The band gaps tabulated here were calculated for 15 crystals of space group P4/nmm. The calculations used HSE06@PBE and were run in GPAW 26.7.0. The crystal structures were relaxed beforehand with PBE+D3(BJ), a different method from the one used for the values here. Mean atomic masses are included for reference. They are fixed by the composition and do not come from the calculations.

<table>
<tr><th>crystal</th><th>band gap (eV)</th><th>mean atomic mass (u)</th></tr>
<tr><td>LiHO</td><td>6.15</td><td>7.98</td></tr>
<tr><td>NaHO</td><td>5.21</td><td>13.33</td></tr>
<tr><td>SrCaF4</td><td>7.54</td><td>33.95</td></tr>
<tr><td>CaCdF4</td><td>4.14</td><td>38.08</td></tr>
<tr><td>LiInO2</td><td>2.64</td><td>38.44</td></tr>
<tr><td>CaPbF4</td><td>5.38</td><td>53.88</td></tr>
<tr><td>BaSnF4</td><td>4.47</td><td>55.34</td></tr>
<tr><td>Sb2S2O</td><td>0.35</td><td>64.73</td></tr>
<tr><td>BaPbF4</td><td>5.33</td><td>70.09</td></tr>
<tr><td>ZnSe</td><td>2.48</td><td>72.18</td></tr>
<tr><td>BaBiS2F</td><td>1.31</td><td>85.89</td></tr>
<tr><td>Bi2S2O</td><td>1.18</td><td>99.62</td></tr>
<tr><td>BiBrO</td><td>3.07</td><td>101.63</td></tr>
<tr><td>AgI</td><td>2.19</td><td>117.39</td></tr>
<tr><td>Bi2Se2O</td><td>1.01</td><td>118.38</td></tr>
</table>

The largest band gap in the table belongs to SrCaF4 (7.54 eV). The smallest band gap belongs to Sb2S2O (0.35 eV). As a rule, though not without exceptions, the crystals with a larger band gap are those with a lower mean atomic mass. BiBrO and Sb2S2O illustrate an exception: the band gap of BiBrO (3.07 eV) is larger than that of Sb2S2O (0.35 eV), but the mean atomic mass of BiBrO (101.63 u) is higher than that of Sb2S2O (64.73 u). Likewise, BaPbF4 has a larger band gap than LiInO2 (5.33 eV and 2.64 eV respectively), whereas its mean atomic mass, at 70.09 u, is higher than that of LiInO2, at 38.44 u. Averaged over the 3 crystals that contain sulfur, the band gap is 0.95 eV. For the remaining crystals the average is 4.13 eV.